Consider 17 point defects in crystals that contain mercury. For each of them, maximum shift of a host atom and defect formation energy were calculated with PET-MAD-S 1.6, using UPET 0.3.1, and the results are collected in the table.

\begin{tabular}{lrrrr}
\hline
crystal & crystal structure & defect & max. shift of a host atom (Å) & defect formation energy (eV) \\
\hline
HgCdSe2 & P-4m2 & Hg-on-Cd antisite, cell of 32 atoms & 0.022 & 1.0 \\
LaHg & CsCl type & Hg vacancy, cell of 31 atoms & 0.039 & 1.6 \\
NaScCdHg & P4mm & Na-on-Cd antisite, cell of 32 atoms & 0.145 & 0.7 \\
Sr3Hg2 & P4/mbm & Sr vacancy (6-fold site), cell of 29 atoms & 0.173 & 1.6 \\
Zn2CdHgS4 & P3m1 & Zn-on-Cd antisite, cell of 32 atoms & 0.225 & -0.4 \\
Hg2TeSe & R3m & Hg vacancy (next to 3 Se and 1 Te), cell of 27 atoms & 0.323 & 1.6 \\
CdHgTeSe & P3m1 & F interstitial, cell of 37 atoms & 0.377 & -2.3 \\
Hg3Te2Br2 & I2\_13 & Br-on-Te antisite, cell of 28 atoms & 0.384 & 0.1 \\
LiHg3 & P6\_3/mmc & Li-on-Hg antisite, cell of 24 atoms & 0.393 & -0.9 \\
Hg5Te2S3 & R3m & Hg vacancy (site 5 of 5), cell of 29 atoms & 0.407 & 1.1 \\
ZnHg2Te3 & C2 & Hg vacancy, −2\% biaxial strain in the (100) plane, cell of 23 atoms & 0.475 & 0.9 \\
MgHgS2 & P-4m2 & Mg interstitial, cell of 33 atoms & 0.527 & 0.4 \\
MgHgTeSe & R3m & F interstitial, cell of 29 atoms & 0.528 & -3.9 \\
Hg4TeS3 & P-43m & Hg vacancy, cell of 31 atoms & 0.613 & 1.4 \\
Hg2SeS & P3m1 & S interstitial, cell of 37 atoms & 1.137 & 0.9 \\
YHg & CsCl type & Hg interstitial, cell of 33 atoms & 1.248 & 3.4 \\
Hg4TeSeS2 & P-4m2 & Hg interstitial, cell of 33 atoms & 2.504 & 1.3 \\
\hline
\end{tabular}

At the top of the range stands the Hg interstitial in Hg4TeSeS2, with a maximum shift of a host atom of 2.504 Å. At the bottom stands the Hg-on-Cd antisite in HgCdSe2, with 0.022 Å. If the crystals are sorted by defect formation energy, the maximum shift of a host atom column does not follow in any clear way. The 6 crystals that contain sulfur have a mean maximum shift of a host atom of 0.902 Å. The others average 0.373 Å.